Electron affinity and minimum direct gap for single layers

Below are 9 single layers with their electron affinity and minimum direct gap. All values are calculated: revTPSS, run in VASP. Before computing the values, I relaxed the structures with PBEsol.

```
crystal	electron affinity (eV)	minimum direct gap (eV)
BiAsTeSe2	4.819	0.995
HfSnS4	6.186	1.163
BiSbTeSe2	4.660	1.255
AuBr	5.521	0.444
BiSbS3	5.024	1.673
AgBr	4.436	1.964
CuBr	3.504	1.800
GaSe	3.586	2.441
GaTe	3.731	2.186
```

The electron affinity and the minimum direct gap tend to move in opposite directions here. One exception: GaTe has a larger electron affinity than CuBr, 3.731 eV against 3.504 eV, but its minimum direct gap is larger, 2.186 eV against 1.800 eV.